# Density and Young's modulus for a set of crystals that contain caesium

The following values of density and Young's modulus were computed for 9 crystals that contain caesium. All calculations were performed with PBE in the unnamed plane-wave code.

| crystal | structure | density (g/cm³) | Young's modulus (GPa) |
|---|---|---|---|
| CsTe2O6 | R-3m | 5.4 | 162.00 |
| Cs3KPt2C4 | P3m1 | 5.0 | 37.36 |
| CsLiWO4 | F-43m | 4.1 | 32.67 |
| Cs6TeSF2 | Fm-3m | 4.2 | 21.95 |
| Cs3La3Si2Cl4 | Cc | 3.6 | 19.04 |
| Cs2CoNiCl6 | P-3m1 | 3.5 | 18.30 |
| Cs2TiCl6 | Fm-3m | 2.9 | 10.98 |
| Cs2HfCl6 | Fm-3m | 3.5 | 10.63 |
| Cs4PBr | R-3m | 3.3 | 9.09 |

On the whole, a higher Young's modulus is accompanied by a higher density, though some exceptions occur. If CsLiWO4 is compared with Cs6TeSF2, the tendency is seen to be reversed. The Young's modulus of CsLiWO4 (32.67 GPa) is higher than that of Cs6TeSF2 (21.95 GPa), whereas its density (4.1 g/cm³) is lower than that of Cs6TeSF2 (4.2 g/cm³). If the crystals that contain chlorine are taken separately, 4 in number, their mean density is found to be 3.4 g/cm³, compared with 4.4 g/cm³ for the remainder.